## Results for crystals of space group Imm2: mean nearest-neighbour distance, band gap and formation energy

The following table lists 15 crystals of space group Imm2 together with their mean nearest-neighbour distance, band gap and formation energy, values that were obtained from r2SCAN calculations carried out in the unnamed code. Whereas the other quantities were calculated, the mean atomic mass is obtained directly from the formula of each crystal. It should be kept in mind that such calculations do not establish whether every one of these crystals can be synthesised, and some are known only as hypothetical structures.

```
crystal,mean nearest-neighbour distance (Å),mean atomic mass (u),band gap (eV),formation energy (eV/atom)
Hf3C3N8,1.552,49,0.0,-0.194
LuYAl2O6,1.949,41,5.1,-3.594
Al2In3N5,1.974,47,1.1,-0.651
Ga2InN3,1.977,49,1.1,-0.431
AlGa2AsN2,2.006,45,0.0,-0.530
LuYGa2O6,2.008,50,4.6,-2.925
LuYIn2O6,2.127,59,2.7,-2.721
AlIn3P2N2,2.176,58,0.0,-0.243
ZrHf2CN2,2.268,81,0.0,-1.704
Zr3HfN4,2.275,64,0.0,-1.894
CoNiIrSi6,2.319,53,0.0,-0.457
W4SiGe5,2.520,113,0.0,0.913
Hg3SeS2,2.583,124,0.0,-0.234
GeSb2Te2S2,2.606,91,0.0,-0.072
La3Lu,3.586,148,0.0,0.039
```

Of all the crystals listed, La3Lu shows the largest mean nearest-neighbour distance (3.586 Å), while the smallest mean nearest-neighbour distance belongs to Hf3C3N8 (1.552 Å). Looking across the table, the mean atomic mass is mostly higher where the mean nearest-neighbour distance is larger, even if this does not hold for every pair of crystals. AlGa2AsN2 runs against this tendency: its mean nearest-neighbour distance of 2.006 Å is larger than that of Hf3C3N8 (1.552 Å), yet its mean atomic mass, 45 u, is lower than the 49 u found for Hf3C3N8.